### The minimum direct gaps of crystals that contain oxygen

None of the numbers in this table were measured. They are the minimum direct gaps of 6 crystals that contain oxygen, computed with PBE in CP2K 2026.2. The atomic positions and cell shapes come from an earlier relaxation with r2SCAN, a different method from the one used for the values themselves. The mean atomic mass in the table is not a result of the calculations. It follows directly from the chemical formula.

| crystal | minimum direct gap (eV) | mean atomic mass (u) |
|---|---|---|
| Si2CO6 (C222) | 6.90 | 18.24 |
| SiGeO4 (P321) | 3.96 | 27.45 |
| ZrGe2O6 (C222) | 4.37 | 36.94 |
| Ca2CdGeO5 (Pmm2) | 1.90 | 38.35 |
| LiTi2BiO6 (R3) | 2.87 | 40.76 |
| LaNbO4 (P-4m2) | 2.08 | 49.30 |

The minimum direct gap ranges from 1.90 eV for Ca2CdGeO5 up to 6.90 eV for Si2CO6. The mean atomic mass and the minimum direct gap are broadly linked in an inverse way, in that crystals with a higher mean atomic mass mostly show a smaller minimum direct gap. One exception is ZrGe2O6. Its mean atomic mass of 36.94 u is higher than the 27.45 u of SiGeO4, but its minimum direct gap, at 4.37 eV, is larger than that of SiGeO4, at 3.96 eV.